What follows is a table of 15 crystals that contain lithium with their mean nearest-neighbour distance, minimum direct gap and density. None of the values is measured. All were calculated at the r2SCAN+D3(BJ) level using the unnamed code.

\begin{tabular}{lrrr}
\hline
crystal & mean nearest-neighbour distance (Å) & minimum direct gap (eV) & density (g/cm³) \\
\hline
Sr3LiTaO6 (R-3c) & 2.147 & 4.4 & 5.92 \\
LiScO2 (R-3m) & 1.846 & 4.5 & 2.82 \\
Sr3LiNbO6 (R-3c) & 2.149 & 3.9 & 4.98 \\
LiTaO3 (cubic perovskite) & 2.124 & 3.7 & 6.49 \\
LiBiO2 (P-6m2) & 2.269 & 1.8 & 6.72 \\
LiHO (P4/nmm) & 1.285 & 5.0 & 1.59 \\
LiTaO3 (R3c) & 1.931 & 4.4 & 7.54 \\
Li9Bi2Sb (Immm) & 2.820 & 1.0 & 4.73 \\
LiCuCl2 (R-3m) & 2.527 & 2.8 & 3.63 \\
LiH3Se3C (Pna2\_1) & 1.597 & 2.2 & 2.60 \\
KLiSe (P4/nmm) & 2.846 & 3.4 & 2.93 \\
LiIn2AgSe4 (I-4) & 2.558 & 1.3 & 5.14 \\
LiNbO3 (R-3c) & 1.953 & 3.1 & 4.67 \\
Li5NCl2 (R-3m) & 2.164 & 2.8 & 1.90 \\
LiIn2AgS4 (I-4) & 2.447 & 1.8 & 4.21 \\
\hline
\end{tabular}

- There is an inverse tendency here: a larger minimum direct gap usually comes with a smaller mean nearest-neighbour distance.
- Sr3LiNbO6 does not fit this tendency: its minimum direct gap is larger than that of LiH3Se3C (3.9 eV against 2.2 eV), yet its mean nearest-neighbour distance is larger (2.149 Å against 1.597 Å).
- Another case runs against the tendency. KLiSe has a larger minimum direct gap than LiBiO2, 3.4 eV compared with 1.8 eV, but its mean nearest-neighbour distance of 2.846 Å is larger than the 2.269 Å found for LiBiO2.
- The mean nearest-neighbour distance spans from 1.285 Å for LiHO up to 2.846 Å for KLiSe.

A calculation of this kind does not establish that each crystal can be made, and some of these are known only on paper.